# Table of band gaps for crystals that contain titanium

For 9 crystals that contain titanium, the band gaps were computed with HSEsol using VASP 6.6.1, and the results are collected in the following table. The crystal structures used here had previously been relaxed with PBE+D3(BJ). The column of mean atomic mass is given for reference and follows from the formula alone.

| crystal | band gap (eV) | mean atomic mass (u) |
|---|---|---|
| TiCdCl6 (C2) | 3.14 | 46.6 |
| ZrTiN2Cl2 (P2/m) | 1.90 | 39.7 |
| TiSiS4 (P-4m2) | 1.51 | 34.0 |
| TiBrN (Pmmn) | 1.48 | 47.3 |
| TiS3 (P2_1/m) | 1.03 | 36.0 |
| Ti3Se5S (P3m1) | 0.00 | 63.4 |
| TiSeS (P3m1) | 0.00 | 53.0 |
| TiW2MoTe3Se4S (Pm) | 0.00 | 103.5 |
| TiSe2 (CdI2 type) | 0.00 | 68.6 |

When the crystals are compared in pairs, the one with the higher mean atomic mass usually has the smaller band gap. This does not hold for TiCdCl6 compared with TiSiS4. With a higher mean atomic mass, 46.6 u versus 34.0 u, TiCdCl6 nonetheless has a larger band gap, 3.14 eV versus 1.51 eV.

For the subset of 4 crystals that contain selenium, the average band gap amounts to 0.00 eV, whereas the other crystals average 1.81 eV. For TiCdCl6 and TiBrN, the mean atomic masses agree closely (46.6 u and 47.3 u), while the band gap is 3.14 eV for the first and 1.48 eV for the second.